## Table of band gap, density and mean nearest-neighbour distance for crystals that contain oxygen

The following table gives calculated values of band gap, density and mean nearest-neighbour distance for 11 crystals that contain oxygen. All calculations used PBE+D3(BJ) and were run in VASP 6.6.1.

```
crystal     structure  band gap (eV)  density (g/cm³)  mean nearest-neighbour distance (Å)
TaO2             R-3m            0.0            9.480                               2.0798
HgBiO2           R-3m            0.0            9.332                               2.3066
SrO            P4/nmm            3.2            5.131                               2.4467
KTlSeO           Pmm2            0.0            5.105                               2.4333
AuO2         fluorite            0.0           11.081                               2.2336
Sb2O3            Pccn            1.9            5.945                               2.0268
CdI2O6     P2_12_12_1            3.1            5.407                               1.9047
ZrGePb2O6        I4mm            2.6            8.722                               2.0823
GaAgSeO           R3m            0.0            6.671                               2.4044
SiO2         P4_12_12            5.6            2.392                               1.6254
MgBe3O4          P3m1            4.7            2.965                               1.6546
```

In general, the larger the band gap, the lower the density, although the trend is not strict. The trend does not hold for every pair. ZrGePb2O6 has the larger band gap (2.6 eV against 0.0 eV), yet its density is higher than that of KTlSeO (8.722 g/cm³ against 5.105 g/cm³).